Volume per atom, density and formation energy across crystals that contain niobium

For 7 crystals that contain niobium I calculated the volume per atom, density and formation energy with PBE, using CP2K 2026.2. The results are in the table below. With PBE, volumes usually come out slightly too large, which makes the densities slightly too low.

| crystal | volume per atom (Å³) | density (g/cm³) | formation energy (eV/atom) |
|---|---|---|---|
| Ta2NbSb (Ama2) | 18.64 | 12.8 | -0.11 |
| LaScTaNbO8 (I-4) | 12.81 | 6.3 | -3.10 |
| NbSi2Ge4Pb (Pm) | 22.44 | 6.0 | 0.23 |
| NbW2 (Fmmm) | 16.68 | 15.3 | -0.04 |
| NbAlO4 (C2/m) | 12.13 | 4.2 | -2.81 |
| NbAl5 (R-3c) | 16.42 | 3.8 | -0.24 |
| NbAl2 (Fddd) | 16.94 | 4.8 | -0.15 |

Of all entries, NbSi2Ge4Pb has the largest volume per atom, at 22.44 Å³, and NbAlO4 has the smallest, at 12.13 Å³. Where the formation energy is higher, the volume per atom is usually larger too. NbW2 does not fit the trend. Compared with Ta2NbSb, its formation energy is higher (-0.04 eV/atom against -0.11 eV/atom), while its volume per atom is smaller (16.68 Å³ against 18.64 Å³).